The work function and mean nearest-neighbour distance given below for 6 films that contain tantalum were obtained from r2SCAN calculations performed with GPAW.

```
crystal       crystal structure    film  work function (eV)  mean nearest-neighbour distance (Å)
TaVRu2(110)              P4/mmm   6.2 Å               4.700                               2.5818
TaAs(100)                I4_1md   6.9 Å               4.872                               2.5559
TaAsP(110)                 C2/m  12.3 Å               5.174                               2.5376
TaP(110)                 I4_1md   5.9 Å               3.863                               2.4599
TaC(001)              rock salt   4.5 Å               3.139                               2.1416
TaNbC(11-20)               P3m1   7.8 Å               3.465                               2.1160
```

The work function ranges from 3.139 eV for TaC(001) to 5.174 eV for TaAsP(110). The work function and the mean nearest-neighbour distance are positively correlated in this set, in that a larger work function usually goes together with a larger mean nearest-neighbour distance. TaAsP(110) and TaVRu2(110) depart from this trend: TaAsP(110) has the larger work function (5.174 eV against 4.700 eV), yet its mean nearest-neighbour distance is smaller (2.5376 Å against 2.5818 Å).